## Calculated lattice parameter a, elastic constant C13, elastic constant C44 and shear modulus for crystals of space group P312

Below are the lattice parameter a, elastic constant C13, elastic constant C44 and shear modulus for 11 crystals of space group P312. All values are my own calculations, done with SevenNet-l3i5 in SevenNet.

| crystal | a (Å) | C13 (GPa) | C44 (GPa) | shear modulus (GPa) |
|---|---|---|---|---|
| NbAl10W | 4.933 | 86.6 | 43.1 | 36.45 |
| LaTiAsO6 | 5.086 | 86.5 | 50.0 | 52.98 |
| Mn3ZnCd2Te6 | 7.330 | 33.5 | 5.9 | 7.02 |
| SrMnWO6 | 5.145 | 51.5 | 32.5 | 39.77 |
| CrAl10W | 4.888 | 88.0 | 40.5 | 38.26 |
| TaAl10W | 4.917 | 93.3 | 44.8 | 39.06 |
| Mn3Zn2CdTe6 | 7.231 | 34.6 | 7.5 | 10.12 |
| SrMnTeO6 | 5.146 | 45.7 | 33.6 | 41.66 |
| BaNaVF6 | 5.727 | 36.1 | 26.9 | 17.01 |
| MnCdTe2 | 7.388 | 33.9 | 7.3 | 10.24 |
| Al10WMo | 4.920 | 101.2 | 36.5 | 34.10 |

As a rule in this table, a larger lattice parameter a goes together with a lower elastic constant C13. I note Al10WMo against CrAl10W as an exception: the lattice parameter a is 4.920 Å vs. 4.888 Å, so the lattice parameter a of Al10WMo is larger, while its elastic constant C13, 101.2 GPa, is higher than the 88.0 GPa I get for CrAl10W. Mean elastic constant C13: 92.3 GPa for the 4 crystals that contain aluminium, 46.0 GPa for the others. The elastic constant C13 ranges from 33.5 GPa for Mn3ZnCd2Te6 to 101.2 GPa for Al10WMo.